This table contains shear modulus and minimum optical phonon frequency of 8 crystals of four elements, computed at the PBEsol level with SIESTA.

| crystal | shear modulus (GPa) | min. optical phonon at Γ (cm⁻¹) |
|---|---|---|
| GaInSbP (Pmm2) | 29.40 | 52.5 |
| BiCN2F (Cmcm) | 38.24 | 54.6 |
| ZnCoSeO (P3m1) | 15.04 | 39.6 |
| ScCdPS (R3m) | 11.61 | 43.2 |
| Sr2LaTaO6 (R-3) | 44.86 | 84.5 |
| CaLi4CdSn2 (R-3m) | 20.63 | 42.1 |
| AlGaPN (P3m1) | 60.44 | 111.2 |
| InCuTeS (R3m) | 13.66 | 33.1 |

In general, the minimum optical phonon frequency is higher where the shear modulus is higher. Not all crystals follow this pattern. For ZnCoSeO, the shear modulus is 15.04 GPa and thus higher than the 11.61 GPa of ScCdPS, while the minimum optical phonon frequency of ZnCoSeO (39.6 cm⁻¹) is lower than that of ScCdPS (43.2 cm⁻¹). The highest shear modulus in the table is found for AlGaPN (60.44 GPa), the lowest for ScCdPS (11.61 GPa).